# Density, band gap and volume per atom of crystals that contain gallium

For 12 crystals that contain gallium, the table gives the density, band gap and volume per atom as calculated with PBEsol in the unnamed code. Unlike the other values, the mean atomic mass follows directly from the formula. In most cases, the band gaps from PBEsol come out smaller than measured.

| crystal | structure | mean atomic mass (u) | density (g/cm³) | band gap (eV) | volume per atom (Å³) |
|---|---|---|---|---|---|
| Ga8Sb5P3 | I-4m2 | 78.72 | 5.20 | 0.00 | 25.16 |
| GaAlAs2 | Pc | 61.64 | 4.50 | 0.77 | 22.77 |
| GaInP2 | Ima2 | 61.62 | 4.51 | 0.76 | 22.68 |
| Ga3InP4 | P-43m | 55.99 | 4.34 | 1.16 | 21.42 |
| AgGaS2 | chalcopyrite | 60.43 | 4.79 | 0.93 | 20.96 |
| AlGa3P4 | P1 | 45.01 | 3.70 | 1.43 | 20.21 |
| GaPt3 | Cu3Au type | 163.74 | 18.46 | 0.00 | 14.73 |
| Zn2GaInO5 | P6_3/mmc | 43.92 | 6.22 | 1.24 | 11.73 |
| InGaZnO4 | R3m | 44.85 | 6.38 | 1.17 | 11.67 |
| GaAlN2 | P-4m2 | 31.18 | 4.74 | 2.78 | 10.92 |
| GaN | CsCl type | 41.87 | 7.04 | 0.00 | 9.88 |
| AlGa3O6 | R3 | 33.21 | 5.86 | 3.32 | 9.41 |

The volume per atom ranges from 9.41 Å³ for AlGa3O6 to 25.16 Å³ for Ga8Sb5P3. As a rule, where the mean atomic mass is higher, the volume per atom is larger too. The tendency does not hold for GaPt3 and GaInP2. With 163.74 u against 61.62 u, GaPt3 has the higher mean atomic mass, yet its volume per atom (14.73 Å³) is smaller than that of GaInP2 (22.68 Å³).